## Net spin moment per atom, density of states near the Fermi level and mean nearest-neighbour distance for a set of crystals of three elements

We calculated the net spin moment per atom, density of states near the Fermi level and mean nearest-neighbour distance of 11 crystals of three elements with PBE, using VASP 6.6.1. The results are given in the table.

```
crystal	structure	net moment per atom (μB)	DOS within 0.2 eV of the Fermi level (states/eV per atom)	mean nearest-neighbour distance (Å)
Nd2SeO2	P-3m1	1.20	2.3	2.4785
Co2NiIr	P4/mmm	1.01	1.5	2.5225
MnFe2Co2	Fmmm	1.79	1.4	2.4398
NiCu3Ru2	P-3m1	0.12	1.1	2.5702
V3Fe3Sn2	P-6m2	0.68	0.8	2.5534
FeNiN	P4/mmm	0.80	0.8	1.9017
CoNiSi	P3m1	0.04	0.7	2.3283
TlCo2S2	I4/mmm	0.35	0.7	2.4397
MnCoS2	R-3m	1.43	0.5	2.4158
FeCu2H6	Fm-3m	0.15	0.5	1.6986
MnFeB8	C2/m	0.05	0.1	1.7688
```

Nd2SeO2 has the highest density of states near the Fermi level, at 2.3 states/eV per atom, and MnFeB8 the lowest, at 0.1 states/eV per atom. There is a tendency for the density of states near the Fermi level to increase with the mean nearest-neighbour distance. The tendency does not hold for NiCu3Ru2 and Nd2SeO2. Although the mean nearest-neighbour distance of NiCu3Ru2 is larger (2.5702 Å against 2.4785 Å), its density of states near the Fermi level is lower (1.1 states/eV per atom against 2.3 states/eV per atom).